# Crystals that contain lead: density, band gap and mean nearest-neighbour distance

The density, band gap and mean nearest-neighbour distance of 9 crystals that contain lead were obtained from TPSS calculations run in VASP 6.6.1, and the results are tabulated here.

| crystal | density (g/cm³) | band gap (eV) | mean nearest-neighbour distance (Å) |
|---|---|---|---|
| PbSO3 (P2_1/m) | 6.5 | 3.4 | 1.7543 |
| CsPbBr3 (cubic perovskite) | 4.4 | 1.9 | 3.2574 |
| Si4GePbN8 (R3m) | 6.1 | 0.9 | 1.8877 |
| Pb2TeSe (R-3m) | 8.0 | 0.6 | 3.1579 |
| Pb4SeS3 (Pm-3m) | 7.6 | 0.4 | 3.0156 |
| Ni3PtSiPb (P3m1) | 11.8 | 0.0 | 2.4345 |
| Zr10AlSnPb6 (P-31m) | 9.4 | 0.0 | 2.9216 |
| PtPb (P6/mmm) | 14.1 | 0.0 | 2.9023 |
| CdPbTe2 (R-3m) | 7.6 | 0.0 | 3.1145 |

In most cases, a higher density went with a smaller band gap. The tendency did not hold for Pb2TeSe and CdPbTe2. Pb2TeSe had a density of 8.0 g/cm³ and a band gap of 0.6 eV, while CdPbTe2 had 7.6 g/cm³ and 0.0 eV, so the higher density came with the larger band gap.